# Crystals that contain zirconium: longitudinal speed of sound, formation energy and bulk modulus

Below are longitudinal speed of sound, formation energy and bulk modulus of 13 crystals that contain zirconium. The values come from PET-OMat-S calculations run in UPET.

```
crystal,longitudinal speed of sound (km/s),formation energy (eV/atom),bulk modulus (GPa)
ZrHfN2 (P2/m),6.368,-1.82,244.01
Zr2HfN3 (Immm),6.684,-1.82,241.29
ZrHf5N6 (P2/m),5.844,-1.81,250.40
Zr3Ti4N7 (Immm),8.325,-1.75,249.41
ZrHf3CN3 (R3m),6.072,-1.63,237.71
ZrTi3CrN5 (Cm),8.400,-1.47,229.78
ZrHf2WN4 (Cmmm),5.774,-1.34,281.75
ZrHfSi2 (Pmc2_1),5.809,-0.88,143.50
SrZrPd2As2 (R3m),3.942,-0.81,72.13
Zr4NiPd3Sn4 (P-43m),4.952,-0.76,117.27
ZrTa2Si6 (C222),6.502,-0.48,161.38
ZrPd5 (F-43m),4.788,-0.41,158.86
ZrHfSn (P-62m),4.343,-0.40,110.98
```

The table shows bulk modulus falling as formation energy rises. Crystals with a higher formation energy mostly have a lower bulk modulus. ZrHf2WN4 and Zr2HfN3 go against this tendency. ZrHf2WN4 has the higher formation energy (−1.34 eV/atom against −1.82 eV/atom), yet its bulk modulus is higher: 281.75 GPa against 241.29 GPa. Likewise, ZrPd5 does not follow the tendency when set against SrZrPd2As2. Its formation energy is higher (−0.41 eV/atom compared with −0.81 eV/atom), and still its bulk modulus is higher (158.86 GPa compared with 72.13 GPa). Mean formation energy: −1.66 eV/atom for the 7 crystals that contain nitrogen, −0.62 eV/atom for the rest.

Whether all of these crystals can be made is not settled by calculations of this kind. Some are known only on paper.